Calculated lattice parameter a and density for crystals with the bcc structure

PBE+D4 calculations in VASP 6.6.1 gave the lattice parameter a and density listed here for 13 crystals with the bcc structure.

```
crystal  a (Å)  density (g/cm³)
K         5.21              0.9
Na        4.18              1.0
Mg        3.54              1.8
Ti        3.23              4.7
Zr        3.55              6.8
Zn        3.08              7.4
Sn        3.74              7.5
Nb        3.29              8.6
Mo        3.14             10.3
Ni        2.65             10.4
Pd        3.11             11.8
Au        3.27             18.8
Pt        3.13             21.1
```

Of all entries, K has the largest lattice parameter a (5.21 Å) and Ni the smallest lattice parameter a (2.65 Å). A higher density tends to go with a smaller lattice parameter a. Compare Au and Zn: the density of Au is higher (18.8 g/cm³ against 7.4 g/cm³), but its lattice parameter a is larger (3.27 Å against 3.08 Å).